Calculated effective electron mass and band gap are given for 10 crystals of space group P3m1. The calculations were done with LDA in SIESTA 5.4.2. A separate method, PBEsol, was used earlier to relax the structures. The mean atomic mass is fixed by the formula. It is not obtained from the calculations. With LDA, band gaps usually come out smaller than measured values.

```json
[
  {"crystal": "AlBN2", "electron mass (mₑ)": 0.493, "band gap (eV)": 4.05, "mean atomic mass (u)": 16.5},
  {"crystal": "MgZn2O3", "electron mass (mₑ)": 0.237, "band gap (eV)": 1.35, "mean atomic mass (u)": 33.8},
  {"crystal": "AlGa5N6", "electron mass (mₑ)": 0.200, "band gap (eV)": 2.29, "mean atomic mass (u)": 38.3},
  {"crystal": "AlGa2P3", "electron mass (mₑ)": 0.361, "band gap (eV)": 1.48, "mean atomic mass (u)": 43.2},
  {"crystal": "HfSi2C3", "electron mass (mₑ)": 0.688, "band gap (eV)": 0.96, "mean atomic mass (u)": 45.1},
  {"crystal": "GaInP2", "electron mass (mₑ)": 0.085, "band gap (eV)": 0.57, "mean atomic mass (u)": 61.6},
  {"crystal": "AlGaIn4P6", "electron mass (mₑ)": 0.107, "band gap (eV)": 0.61, "mean atomic mass (u)": 61.8},
  {"crystal": "Zn3Cd3SeS5", "electron mass (mₑ)": 0.117, "band gap (eV)": 0.65, "mean atomic mass (u)": 64.4},
  {"crystal": "GaIn2P3", "electron mass (mₑ)": 0.069, "band gap (eV)": 0.53, "mean atomic mass (u)": 65.4},
  {"crystal": "MgCd3Te2Se2", "electron mass (mₑ)": 0.084, "band gap (eV)": 0.34, "mean atomic mass (u)": 96.8}
]
```

On the whole, the effective electron mass is larger in crystals whose band gap is larger. The trend is not without exceptions. Against this tendency, the effective electron mass of AlGa5N6 (0.200 mₑ) is smaller than that of HfSi2C3 (0.688 mₑ), although AlGa5N6 has a larger band gap (2.29 eV against 0.96 eV).